For each of 9 point defects in crystals that contain germanium, the table records the change in volume per atom, maximum atomic spin moment and distance to the site's neighbours as calculated with r2SCAN in the unnamed code.

```
crystal,crystal structure,defect,change in volume (%),max. spin moment of an atom (μB),mean distance to neighbours (Å)
MgGeP2,I-42d,10% Ag,-0.46,0.12,2.495
GeBi2O5,Cmc2_1,"Sb-doped, cell of 32 atoms",3.25,0.21,1.979
Si3GeSn2N8,Pm,"Sb-doped, cell of 28 atoms",0.09,0.23,2.032
MgSc2GeO6,P2_1/c,"P-doped, cell of 40 atoms",5.73,0.33,2.397
MgGeAs2,I-42d,"Ta-doped, cell of 32 atoms",0.90,0.49,2.481
ZnGeN2,Pna2_1,"Cu-doped, cell of 32 atoms",-0.16,0.56,2.034
NiGe,Pnma,25% Fe,0.29,1.63,2.565
Ge3N4,P6_3/m,"Ni-doped, cell of 42 atoms",0.45,1.85,1.863
GeO2,P3_121,11.1% Ni,0.19,2.10,1.788
```

Across the table, the change in volume per atom does not follow the distance to the site's neighbours in any evident way. Of the crystals listed, P-doped MgSc2GeO6 has the largest change in volume per atom, at 5.73 %, and MgGeP2 with 10% Ag the smallest, at -0.46 %.